The following table gathers calculated band gaps for 11 crystals that contain yttrium. The calculations were performed in VASP at the G0W0@PBE level. Structural relaxation had been carried out in advance with PBEsol. Unlike the other columns, the mean atomic mass is fixed by the formula alone and was not calculated.

| crystal | band gap (eV) | mean atomic mass (u) |
|---|---|---|
| YF3 (ReO3 type) | 10.740 | 36.48 |
| Y2SO2 (P-3m1) | 4.621 | 48.37 |
| Li2YInO4 (I-4m2) | 4.207 | 35.20 |
| YNbO4 (P2_1) | 4.000 | 40.97 |
| YScN2 (R3m) | 3.042 | 40.47 |
| LaYIn2O6 (P3m1) | 2.501 | 55.35 |
| YGa2InN4 (P-42m) | 1.637 | 49.90 |
| YSc2InN4 (P2/m) | 1.528 | 43.71 |
| YScInN3 (I4mm) | 1.435 | 48.45 |
| YAgSO (Pmm2) | 1.346 | 61.21 |
| YNiBi (half-Heusler) | 0.709 | 118.86 |

A larger band gap tends to go with a lower mean atomic mass in this table. The tendency does not hold for Y2SO2 and YScN2. Although the band gap of Y2SO2 is larger (4.621 eV as against 3.042 eV), its mean atomic mass of 48.37 u is higher than the 40.47 u of YScN2. Likewise, LaYIn2O6 has a larger band gap than YSc2InN4 (2.501 eV and 1.528 eV respectively), but the mean atomic mass of LaYIn2O6, at 55.35 u, is higher than that of YSc2InN4, at 43.71 u. The extremes of band gap are found in YF3 (10.740 eV) and YNiBi (0.709 eV). These results do not show that all of the crystals can be made. Some of them have so far been described only on paper.